## Calculated longitudinal speed of sound and Young's modulus of crystals that contain oxygen

Calculated values of longitudinal speed of sound and Young's modulus are tabulated for 9 crystals that contain oxygen. The method is SOGGA and the program VASP.

| crystal | longitudinal speed of sound (km/s) | Young's modulus (GPa) |
|---|---|---|
| LaLuO3 (P-6m2) | 5.16 | 106.27 |
| W2S5O (I4/mmm) | 5.98 | 119.25 |
| LaScO3 (P-6m2) | 6.30 | 102.73 |
| TeSeO6 (R-3) | 6.72 | 259.26 |
| Y3AlO6 (R3) | 6.89 | 183.47 |
| Hf2SiGeO8 (I-4m2) | 7.02 | 262.40 |
| ZrHfSiGeO8 (I-4m2) | 7.51 | 251.98 |
| Zr2SiGeO8 (I-4m2) | 8.18 | 241.84 |
| YAl3O6 (R3) | 8.61 | 273.85 |

Crystals with a higher longitudinal speed of sound mostly have a higher Young's modulus as well. Zr2SiGeO8 and TeSeO6 go against this: Zr2SiGeO8 has the higher longitudinal speed of sound (8.18 km/s against 6.72 km/s), yet its Young's modulus is lower (241.84 GPa against 259.26 GPa). The extremes of longitudinal speed of sound are YAl3O6 with 8.61 km/s and LaLuO3 with 5.16 km/s.